This report covers 8 crystals of space group C222. Their density, formation energy and lattice parameter b were obtained from optB88-vdW calculations carried out with SIESTA.

```
crystal      density (g/cm³)  formation energy (eV/atom)  b (Å)
TiSi2O6                 2.33                      -2.937   9.42
TiC2O6                  2.67                      -1.658   9.04
Sc4GeSnTe8              5.37                      -0.885  11.92
Ge2BiSb3S8              4.70                      -0.411  11.02
Ti2WMoSi8               5.84                      -0.340   8.60
Ta3Si4Ge2               9.50                      -0.244   8.52
Ge2BiSb3Se8             5.76                      -0.194  11.45
Ge2BiSb3Te8             6.17                      -0.003  12.24
```

A higher density is usually found in the crystals with a higher formation energy, although not in every case. An example that breaks the trend is Ge2BiSb3S8, which has a higher formation energy than Sc4GeSnTe8 (-0.411 eV/atom and -0.885 eV/atom) but a density that is lower (4.70 g/cm³ and 5.37 g/cm³).

The formation energy spans the range from -2.937 eV/atom for TiSi2O6 to -0.003 eV/atom for Ge2BiSb3Te8. Of the crystals in the table, 5 contain germanium. Their mean formation energy is -0.347 eV/atom, while the others have a mean of -1.645 eV/atom. Calculations of this kind do not tell us whether all of these crystals can actually be made. Some of them exist only on paper.